### Mean nearest-neighbour distance and formation energy of crystals that contain copper

Below you will find 8 crystals that contain copper with their mean nearest-neighbour distance and formation energy, all of them computed with PBE in CP2K.

```
crystal,structure,mean nearest-neighbour distance (Å),formation energy (eV/atom)
Al4Cu,I4/mmm,2.7103,-0.072
CuBiCl4,Cmmm,2.6272,-0.754
AlCu2Sb,Pmn2_1,2.5733,-0.004
Al4CuIr,Cmmm,2.5464,-0.333
Al3Ni2Cu,Cmmm,2.5078,-0.512
Y2CuS4,I4/mmm,2.4600,-1.349
Ba2NaCu2AgO4,P-1,2.0768,-1.392
MgHfCu2O4,P-3m1,1.9017,-1.765
```

There is a general tendency for the mean nearest-neighbour distance and the formation energy to rise together, though not in every case. This does not hold for CuBiCl4 and Al4CuIr. Although CuBiCl4 has a larger mean nearest-neighbour distance, 2.6272 Å against 2.5464 Å, its formation energy of -0.754 eV/atom is lower than the -0.333 eV/atom of Al4CuIr.